What follows is a table of elastic constant C12, transverse speed of sound, elastic constant C44 and mean nearest-neighbour distance for 10 crystals with the rock-salt structure, all of it calculated with PBE+D3 in CP2K 2026.2.

| crystal | C12 (GPa) | transverse speed of sound (km/s) | C44 (GPa) | mean nearest-neighbour distance (Å) |
|---|---|---|---|---|
| RbCl | 4.4 | 1.7 | 4.79 | 3.3734 |
| KCl | 5.6 | 2.2 | 6.53 | 3.1935 |
| AgI | 26.9 | 1.3 | 9.76 | 3.0572 |
| AgBr | 32.2 | 1.2 | 6.11 | 2.8869 |
| CdSe | 41.4 | 2.2 | 28.79 | 2.8449 |
| NaCl | 10.4 | 2.7 | 12.70 | 2.8407 |
| AgCl | 39.7 | 1.2 | 6.24 | 2.7723 |
| CdS | 51.9 | 2.6 | 36.69 | 2.7305 |
| LiCl | 20.3 | 3.4 | 27.72 | 2.5469 |
| CdO | 95.3 | 2.4 | 43.84 | 2.3857 |

- Crystals with a higher elastic constant C44 mostly turn out to have a smaller mean nearest-neighbour distance.
- KCl and AgBr break the pattern. With 6.53 GPa, KCl has the higher elastic constant C44 (against 6.11 GPa for AgBr), while its mean nearest-neighbour distance of 3.1935 Å is larger than the 2.8869 Å of AgBr.
- Likewise, AgI has a higher elastic constant C44 than AgCl (9.76 GPa and 6.24 GPa), while the mean nearest-neighbour distance of AgI, 3.0572 Å, is larger than the 2.7723 Å of AgCl.
- Here only one element changes, going down a group, and the mean nearest-neighbour distance climbs at each step: AgCl 2.7723 Å, AgBr 2.8869 Å, AgI 3.0572 Å.
- Of all the crystals in the table, RbCl has the largest mean nearest-neighbour distance, 3.3734 Å. The smallest mean nearest-neighbour distance, 2.3857 Å, belongs to CdO.